Volume per atom, formation energy and net spin moment per atom for crystals that contain ruthenium: calculated values

For 6 crystals that contain ruthenium, the volume per atom, formation energy and net spin moment per atom were calculated with PBE, using the unnamed code, and are collected in the following table.

```
crystal	structure	volume per atom (Å³)	formation energy (eV/atom)	net moment per atom (μB)
MnRuO3	R3c	10.338	-1.19	0.60
LaDyRu6B3C	P-6m2	13.289	-0.33	0.41
Co2RuO4	Imma	10.198	-0.86	0.38
SrRuO3	I4/mcm	12.385	-1.78	0.36
HfRuPb2O6	P4/mmm	13.597	-1.67	0.20
Ce2AlRuO6	I4/m	11.496	-2.61	0.10
```

The largest net spin moment per atom in the table is found for MnRuO3 (0.60 μB), and the smallest for Ce2AlRuO6 (0.10 μB). A tendency can be seen for the net spin moment per atom to be larger where the formation energy is higher. Against this tendency, LaDyRu6B3C has a higher formation energy than MnRuO3 (−0.33 eV/atom against −1.19 eV/atom) and still a smaller net spin moment per atom (0.41 μB against 0.60 μB).